Below are band gaps of 18 crystals that contain scandium. None of the values is measured. They were computed in VASP with r2SCAN. The structures were relaxed beforehand with PBE. The formula determines the mean atomic mass. No calculation was involved.

| crystal | structure | band gap (eV) | mean atomic mass (u) |
|---|---|---|---|
| ScTaGe3Pb | C2 | 0.00 | 108 |
| Sc2Pt3Si2 | Pbam | 0.00 | 104 |
| Sc2TaNbSe6 | R3 | 0.00 | 84 |
| La3ScO6 | P3m1 | 3.77 | 56 |
| YSc2In2N5 | R-3m | 1.73 | 48 |
| Mg2ScTaS6 | Fm-3m | 0.00 | 47 |
| La2ScAlO6 | R-3 | 4.90 | 45 |
| ScAgC2 | P4/nmm | 0.00 | 44 |
| ScInO3 | C2/m | 3.31 | 42 |
| ScNbC2 | R-3m | 0.00 | 40 |
| ScGa2N3 | P3m1 | 2.38 | 38 |
| YSc2N3 | P2_1/m | 0.43 | 37 |
| YSc2N3 | P2/m | 0.40 | 37 |
| YScAlN3 | I4mm | 0.84 | 34 |
| ScTiN2 | Pmmn | 0.00 | 30 |
| CaSc2CO2 | I4/mmm | 0.96 | 29 |
| KScTi2O6 | P4/mmm | 1.75 | 28 |
| ScTiB4 | Immm | 0.00 | 23 |

A mean band gap of 2.94 eV holds for the 5 crystals that contain oxygen. The remaining ones average 0.44 eV. The band gap and the mean atomic mass show no clear relation in this table.